**Computed density and volume per atom for crystals of three elements**

Calculations with PBEsol, run in GPAW, provide the density and volume per atom of the 10 crystals of three elements below.

| crystal | structure | density (g/cm³) | volume per atom (Å³) |
|---|---|---|---|
| ZrNb2N3 | P-3m1 | 8.2 | 10.831 |
| Ca3MnO4 | C2/m | 3.9 | 12.832 |
| Re2MoO9 | Cmmm | 5.8 | 14.551 |
| CsYF4 | R-3m | 4.6 | 17.903 |
| CdAg2Sn | F-43m | 9.4 | 19.777 |
| Nb2Pd3Se8 | Pbam | 6.6 | 22.070 |
| NbS2F | Amm2 | 3.1 | 23.805 |
| SiGe5Sn2 | Ama2 | 5.2 | 25.216 |
| ZnCd3Te4 | Cmmm | 7.2 | 26.150 |
| Cd2SeS | Pmn2_1 | 5.3 | 26.236 |

The table places Cd2SeS at the top in volume per atom with 26.236 Å³ and ZrNb2N3 at the bottom with 10.831 Å³. No clear pattern connects the densities in this table with the volumes per atom. Density follows from two quantities: the mean atomic mass and the volume per atom. Dividing the first, in u, by the second, in Å³, and multiplying by 1.6605 yields g/cm³. Among the crystals that contain cadmium, 3 in number, the volume per atom averages 24.054 Å³. Among the rest it averages 18.173 Å³.